Calculated quantities: density, mean nearest-neighbour distance and formation energy. Set: 10 crystals that contain indium. Method: LDA. Program: SIESTA. Mean atomic mass is listed for reference. It is determined by the formula and not by the calculations.

| crystal | density (g/cm³) | mean atomic mass (u) | mean nearest-neighbour distance (Å) | formation energy (eV/atom) |
|---|---|---|---|---|
| TaInSe2S2 (Pm) | 6.4 | 86.3 | 2.500 | −0.758 |
| AlIn3N4 (Cm) | 6.4 | 53.4 | 1.995 | −0.691 |
| KBaInP2 (P-4m2) | 3.3 | 70.6 | 2.987 | −0.345 |
| In5As3P2 (R3m) | 5.3 | 86.1 | 2.572 | −0.213 |
| AlIn4As3N2 (Cm) | 5.8 | 73.9 | 2.290 | −0.174 |
| Ga2In4Sb3As3 (Pmn2_1) | 5.7 | 99.1 | 2.598 | −0.143 |
| Ga4InSb5 (Cm) | 5.7 | 100.3 | 2.648 | −0.111 |
| In5Ni3Sn3Sb (Amm2) | 8.0 | 102.3 | 2.637 | −0.066 |
| In2AuBi2 (I4mm) | 11.2 | 168.9 | 3.114 | 0.021 |
| In4BSb3As2 (R3m) | 5.8 | 98.5 | 2.561 | 0.093 |

The data show a tendency for a higher formation energy to go with a higher mean atomic mass. KBaInP2 and TaInSe2S2 deviate from this tendency. KBaInP2 has the higher formation energy of the two (−0.345 eV/atom against −0.758 eV/atom), yet its mean atomic mass is lower than that of TaInSe2S2 (70.6 u against 86.3 u). For the subset of 4 crystals that contain antimony, the average formation energy is −0.057 eV/atom. The complementary subset averages −0.360 eV/atom.